The table lists 15 platinum vacancies with their density of states near the Fermi level and maximum shift of a host atom. All values were calculated with PBEsol in the unnamed code.

```
crystal   crystal structure                                                                                         defect  DOS within 0.4 eV of the Fermi level (states/eV per atom)  max. shift of a host atom (Å)
Pt4Os                  R-3m                                                   Pt vacancy (next to 12 Pt), cell of 34 atoms                                                       1.13                           0.06
Pt                      fcc                                                                   Pt vacancy, cell of 26 atoms                                                       1.44                           0.06
MnPt7                 Fm-3m                                                     Pt vacancy (site 1 of 3), cell of 31 atoms                                                       1.07                           0.06
NbPt8                I4/mmm                                          Pt vacancy (next to 1 Nb and 11 Pt), cell of 26 atoms                                                       0.78                           0.07
Pt5Rh3               I4/mmm  Pt vacancy (next to 8 Pt and 4 Rh), −0.5% biaxial strain in the (001) plane, cell of 31 atoms                                                       1.52                           0.07
Sc4GaPt3               R-3m                                                     Pt vacancy (8-fold site), cell of 31 atoms                                                       0.66                           0.09
Pt2W                   Immm                                                                   Pt vacancy, cell of 26 atoms                                                       0.54                           0.11
Pt6RhIr               P-6m2                                                     Pt vacancy (site 1 of 2), cell of 23 atoms                                                       1.58                           0.12
Al3NiPt                  Cm                        Pt vacancy, −0.5% biaxial strain in the (11-20) plane, cell of 29 atoms                                                       0.27                           0.13
PtTe2             CdI2 type                                                                   Pt vacancy, cell of 26 atoms                                                       0.43                           0.13
PtBi2                  Pa-3                                                                   Pt vacancy, cell of 23 atoms                                                       0.49                           0.13
Ga7Pt3                Im-3m                                                                   Pt vacancy, cell of 39 atoms                                                       0.23                           0.15
TiPtSi2                  Pm                                           Pt vacancy (next to 4 Pt and 6 Si), cell of 31 atoms                                                       0.64                           0.20
ZrPtGe2              Pmn2_1                                                                   Pt vacancy, cell of 31 atoms                                                       0.38                           0.22
PtIrSiGe             Pmc2_1                                                                   Pt vacancy, cell of 31 atoms                                                       0.22                           0.24
```

Crystals with a larger maximum shift of a host atom mostly have a lower density of states near the Fermi level. Compare the Pt vacancy in Pt6RhIr with the Pt vacancy in MnPt7. The maximum shift of a host atom is 0.12 Å for the Pt vacancy in Pt6RhIr and 0.06 Å for the Pt vacancy in MnPt7. The density of states near the Fermi level is 1.58 states/eV per atom for the Pt vacancy in Pt6RhIr and 1.07 states/eV per atom for the Pt vacancy in MnPt7, so it is higher for the crystal with the larger maximum shift of a host atom. The Pt vacancy in Pt6RhIr has the highest density of states near the Fermi level in the table, 1.58 states/eV per atom. The Pt vacancy in PtIrSiGe has the lowest, 0.22 states/eV per atom.